Below are 6 crystals of space group P4/mmm with their net spin moment per atom, volume per atom and density of states near the Fermi level. Each value was calculated in VASP with LDA.

```
crystal     net moment per atom (μB)  volume per atom (Å³)  DOS within 0.2 eV of the Fermi level (states/eV per atom)
ZrTa2Fe                          0.1                 16.40                                                      0.970
Fe2Pd4SiGe                       0.7                 13.10                                                      1.048
MnGa                             1.1                 12.24                                                      0.533
Co2SiGe                          0.2                 10.92                                                      0.961
CoCu3                            0.4                 10.73                                                      0.780
SrFe2PbO6                        0.7                 10.69                                                      0.330
```

Among these crystals, the volume per atom of ZrTa2Fe is largest, at 16.40 Å³. The volume per atom of SrFe2PbO6 is smallest, at 10.69 Å³. As a rule of thumb, a larger volume per atom comes with a higher density of states near the Fermi level in this table. Some crystals do not follow it.

One exception is ZrTa2Fe. It has a larger volume per atom than Fe2Pd4SiGe (16.40 Å³ against 13.10 Å³), but its density of states near the Fermi level is lower (0.970 states/eV per atom against 1.048 states/eV per atom). A similar volume per atom does not mean a similar density of states near the Fermi level. CoCu3 and SrFe2PbO6 have 10.73 Å³ and 10.69 Å³, but 0.780 states/eV per atom and 0.330 states/eV per atom.